Below are SevenNet-l3i5 results for 10 crystals of space group I4/mmm. The calculations were run in SevenNet and give the Debye temperature and shear modulus of each crystal.

```
crystal        elastic Debye temperature (K)  shear modulus (GPa)
Sr5Ca3                                144.18                  5.9
Sr3Ca5                                161.34                  6.3
Au3Pd5                                231.00                 43.4
Cd4CF4                                239.23                 20.7
InNi3                                 324.29                 48.1
PtRhRu2                               345.00                 90.4
Mn5CoPt2                              355.92                 74.1
TiIn2Co5N2                            377.16                 54.9
Al2Cl5F                               445.07                 33.0
Ba4ZrTiSn2O12                         511.97                 91.6
```

Of all crystals listed, Ba4ZrTiSn2O12 has the highest Debye temperature (511.97 K). Sr5Ca3 has the lowest Debye temperature (144.18 K). Crystals with a higher Debye temperature tend to have a higher shear modulus. The trend is not strict. The trend does not hold for Al2Cl5F and PtRhRu2. Al2Cl5F has a higher Debye temperature than PtRhRu2 (445.07 K and 345.00 K). Its shear modulus of 33.0 GPa is still lower than the 90.4 GPa of PtRhRu2.